### Calculated mean nearest-neighbour distance and surface energy for films with (11-20) faces

For 10 films with (11-20) faces, we calculated the mean nearest-neighbour distance and surface energy with CHGNet 0.3.0+D3(BJ), running the chgnet package. Here is what came out.

\begin{tabular}{lrrrr}
\hline
crystal & crystal structure & film & mean nearest-neighbour distance (Å) & surface energy (J/m²) \\
\hline
LiAgCl2(11-20) & R3m & 4.0 Å & 2.43 & 0.209 \\
MgZnTe2(11-20) & R3m & 6.6 Å & 2.63 & 0.344 \\
Ga3AlAs4(11-20) & P3m1 & 4.1 Å & 2.42 & 0.538 \\
MgZnO2(11-20) & R-3m & 4.6 Å & 2.03 & 2.024 \\
CdZnS2(11-20) & P3m1 & 8.0 Å & 2.35 & 0.445 \\
K2BrCl(11-20) & R-3m & 9.2 Å & 3.12 & 0.321 \\
Al2GaAsP2(11-20) & P3m1 & 5.9 Å & 2.35 & 0.747 \\
InP(11-20) & wurtzite & 6.2 Å & 2.50 & 0.407 \\
LiCoO2(11-20) & R-3m & 8.5 Å & 1.92 & 1.285 \\
Zn2SeS(11-20) & R3m & 7.9 Å & 2.33 & 0.550 \\
\hline
\end{tabular}

At the top end of the surface energy column is MgZnO2(11-20) (2.024 J/m²), and at the bottom end is LiAgCl2(11-20) (0.209 J/m²). As a rough rule here, the larger the mean nearest-neighbour distance, the lower the surface energy. Compare MgZnTe2(11-20) with LiAgCl2(11-20). The mean nearest-neighbour distance is larger for MgZnTe2(11-20) (2.63 Å against 2.43 Å), but the surface energy of MgZnTe2(11-20) is higher (0.344 J/m² against 0.209 J/m²).